# Calculated maximum zone-centre phonon frequency without LO shift, longitudinal speed of sound and mean nearest-neighbour distance of crystals of space group P-3m1

Listed are 9 crystals of space group P-3m1 together with their maximum zone-centre phonon frequency without LO shift, longitudinal speed of sound and mean nearest-neighbour distance. The values were calculated in SevenNet 0.13.0 with SevenNet-l3i5. The mean atomic mass is included for reference. It is derived from the composition, not calculated.

| crystal | max. phonon at Γ, no LO shift (cm⁻¹) | mean atomic mass (u) | longitudinal speed of sound (km/s) | mean nearest-neighbour distance (Å) |
|---|---|---|---|---|
| AlGaCu2O4 | 759.69 | 36 | 6.71 | 1.8969 |
| AlGaIn2O4 | 640.60 | 49 | 5.50 | 2.0700 |
| HfV2C3 | 682.96 | 53 | 7.61 | 2.1380 |
| Ce2TiO6 | 602.31 | 47 | 6.56 | 2.1819 |
| Al2PbC2 | 550.49 | 57 | 5.00 | 2.2246 |
| Fe3Co2Ni | 260.62 | 57 | 4.18 | 2.3952 |
| CoCu | 354.95 | 61 | 5.55 | 2.4840 |
| ZnCoTe2 | 140.98 | 95 | 3.54 | 2.6678 |
| Ag3Bi2SbS6 | 249.08 | 88 | 3.52 | 2.8022 |

Taken as a whole, the data suggest that a higher maximum zone-centre phonon frequency without LO shift is usually accompanied by a higher longitudinal speed of sound. An exception is AlGaCu2O4 compared with HfV2C3: its maximum zone-centre phonon frequency without LO shift is higher, 759.69 cm⁻¹ against 682.96 cm⁻¹, yet its longitudinal speed of sound, 6.71 km/s, is lower than the 7.61 km/s of HfV2C3.

The highest longitudinal speed of sound in the table belongs to HfV2C3 (7.61 km/s), the lowest to Ag3Bi2SbS6 (3.52 km/s). Separating the 3 crystals that contain cobalt from the others gives mean longitudinal speed of sound values of 4.42 km/s and 5.82 km/s respectively.